## Calculated density and Fermi velocity of crystals that contain palladium

Using optB88-vdW in SIESTA, the density and Fermi velocity were calculated for 8 crystals that contain palladium, and these values make up the table below. The mean atomic mass is included for comparison, and it is obtained from the chemical formula rather than from the calculations.

| crystal | mean atomic mass (u) | density (g/cm³) | mean Fermi velocity (×10⁵ m/s) |
|---|---|---|---|
| TiPd (CsCl type) | 77.1 | 8.06 | 3.46 |
| Mn2FePd (P4/mmm) | 68.0 | 8.63 | 2.71 |
| ZrPd (CsCl type) | 98.8 | 8.76 | 4.72 |
| HfPd (CsCl type) | 142.5 | 12.98 | 5.35 |
| PdPtSe2 (R3m) | 114.9 | 9.27 | 5.81 |
| PdBi2 (I4/mmm) | 174.8 | 11.21 | 8.45 |
| PdTe2 (CdI2 type) | 120.5 | 7.73 | 6.60 |
| TiPd3 (Cu3Au type) | 91.8 | 10.11 | 2.46 |

At 8.45 ×10⁵ m/s, the Fermi velocity of PdBi2 is the highest in the table, whereas TiPd3 has the lowest Fermi velocity, with 2.46 ×10⁵ m/s. The mean atomic mass and the Fermi velocity appear to be linked, since a higher mean atomic mass generally comes with a higher Fermi velocity in this set. Not all crystals fit this pattern, as the case of HfPd and PdPtSe2 shows: the mean atomic mass of HfPd is higher (142.5 u against 114.9 u), while its Fermi velocity is lower (5.35 ×10⁵ m/s against 5.81 ×10⁵ m/s).